Below you'll find band gaps for 6 crystals of space group Immm that contain sulfur. These are calculated values. I used FLEUR MaX-R8.1 with PBEsol. The structures were relaxed with r2SCAN before these calculations. The mean atomic mass isn't a calculated result. It follows from the formula.

| crystal | band gap (eV) | mean atomic mass (u) |
|---|---|---|
| Pb3Se2S | 0.29 | 135 |
| HgPb2S3 | 0.00 | 119 |
| Ba5Se4S | 1.93 | 103 |
| Cd3Se2S | 0.00 | 88 |
| Ge2PbS3 | 0.00 | 75 |
| Mg5Se4S | 1.78 | 47 |

I split the table. The 3 crystals that contain lead average 0.10 eV in band gap. The remaining ones average 1.24 eV. In this set, band gap and mean atomic mass look unrelated.